Calculations with PBE in Quantum ESPRESSO supplied the mean nearest-neighbour distance and work function of the 9 films that contain palladium shown in the table.

<table>
<tr><th>crystal</th><th>crystal structure</th><th>film</th><th>mean nearest-neighbour distance (Å)</th><th>work function (eV)</th></tr>
<tr><td>TiPd(110)</td><td>Pmma</td><td>9.6 Å</td><td>2.613</td><td>4.10</td></tr>
<tr><td>Al2Pd(111)</td><td>–</td><td>14 Å, Al at the surface</td><td>2.541</td><td>4.22</td></tr>
<tr><td>NbPdSi(001)</td><td>Pnma</td><td>11.2 Å</td><td>2.527</td><td>4.23</td></tr>
<tr><td>NiPdSiGe(010)</td><td>Pmc2_1</td><td>12.1 Å</td><td>2.374</td><td>4.26</td></tr>
<tr><td>TiPdGe(10-10)</td><td>P-62m</td><td>15.4 Å</td><td>2.572</td><td>4.41</td></tr>
<tr><td>Pd6SiGe2(10-10)</td><td>P-62m</td><td>5.8 Å</td><td>2.488</td><td>4.59</td></tr>
<tr><td>FePd3(100)</td><td>Pmmn</td><td>6.7 Å</td><td>2.677</td><td>4.99</td></tr>
<tr><td>Co3NiPd2O6(100)</td><td>C2/m</td><td>21.4 Å</td><td>1.896</td><td>5.02</td></tr>
<tr><td>NiPdIr(0001)</td><td>–</td><td>13 Å, Pd at the surface</td><td>2.593</td><td>5.10</td></tr>
</table>

Knowing the work function of one of these crystals gives little indication of its mean nearest-neighbour distance. The work function hardly distinguishes FePd3(100) from Co3NiPd2O6(100), at 4.99 eV and 5.02 eV, whereas the mean nearest-neighbour distance differs clearly: 2.677 Å against 1.896 Å.